Films that contain oxygen and their calculated ionisation energy and band gap

For 13 films that contain oxygen, the ionisation energy and band gap were obtained from LDA calculations carried out in GPAW, and the results are compiled below.

<table>
<tr><th>crystal</th><th>crystal structure</th><th>film</th><th>ionisation energy (eV)</th><th>band gap (eV)</th></tr>
<tr><td>HfO2(100)</td><td>P4_2/nmc</td><td>7.0 Å</td><td>6.0</td><td>3.6</td></tr>
<tr><td>Si2N2O(110)</td><td>Cmc2_1</td><td>4.7 Å</td><td>7.0</td><td>3.4</td></tr>
<tr><td>Ba2SnO4(001)</td><td>–</td><td>13 Å, Ba at the surface</td><td>4.1</td><td>2.7</td></tr>
<tr><td>ZrHfO4(010)</td><td>Pmmn</td><td>5.3 Å</td><td>4.9</td><td>2.5</td></tr>
<tr><td>RbScO2(11-20)</td><td>R-3m</td><td>8.0 Å</td><td>3.7</td><td>2.4</td></tr>
<tr><td>TiSnO4(100)</td><td>I-4m2</td><td>5.7 Å</td><td>6.7</td><td>2.2</td></tr>
<tr><td>Hf3TiO8(001)</td><td>Immm</td><td>10.0 Å</td><td>7.1</td><td>1.5</td></tr>
<tr><td>TiO2(001)</td><td>I4_1/amd</td><td>11.8 Å</td><td>6.5</td><td>1.4</td></tr>
<tr><td>Si6SbN5O3(110)</td><td>–</td><td>14 Å, Sb at the surface</td><td>5.2</td><td>0.7</td></tr>
<tr><td>Ag2O(111)</td><td>–</td><td>8 Å, O at the surface</td><td>5.4</td><td>0.6</td></tr>
<tr><td>Bi2TeO2(100)</td><td>I4/mmm</td><td>7.9 Å</td><td>4.5</td><td>0.5</td></tr>
<tr><td>CdO(110)</td><td>zinc blende</td><td>10.6 Å</td><td>6.1</td><td>0.4</td></tr>
<tr><td>Au4S3O3(100)</td><td>C2</td><td>17.1 Å</td><td>6.0</td><td>0.2</td></tr>
</table>

The upper end of the band gap range is occupied by HfO2(100) (3.6 eV) and the lower end by Au4S3O3(100) (0.2 eV). For the crystals considered here, band gap and ionisation energy vary largely independently of each other. A mean band gap of 2.5 eV is found for the 3 crystals that contain hafnium, and of 1.4 eV for the others.